### Data set of crystals of space group I-4m2: minimum direct gaps

For 16 crystals of space group I-4m2 we calculated the minimum direct gaps with GLLB-SC, using GPAW 26.7.0, and collected the results in the table below. The crystal structures were relaxed beforehand with a different method, PBE. Unlike the other columns, the mean atomic mass does not come from the calculations but from the formula of each crystal.

```
crystal,mean atomic mass (u),minimum direct gap (eV)
ZnCd2S3,64.40,2.45
ZnCd2Te3,112.17,1.29
HfTiO4,48.39,4.55
HfGeO4,52.52,5.31
Zn3Te2S,80.57,1.76
Si2Ge,42.93,1.04
AlIn2N3,49.77,1.20
AlGa2N3,34.74,3.70
ZrHfO4,55.62,7.41
ZrHfTiSiO8,39.47,6.22
Si2Ge3Sn,65.46,0.46
SiGe5,65.21,0.38
Ti3Pt3SiGe2,100.24,1.62
HfSiO4,45.10,6.86
Si5Ge,35.51,1.07
CsRbSnBr2Cl4,70.97,3.98
```

Sorting by minimum direct gap does not put the crystals in any recognisable order of mean atomic mass. On average, the minimum direct gap is 6.07 eV for the 5 crystals that contain hafnium, and 1.72 eV for the rest. The minimum direct gap ranges from 0.38 eV for SiGe5 to 7.41 eV for ZrHfO4.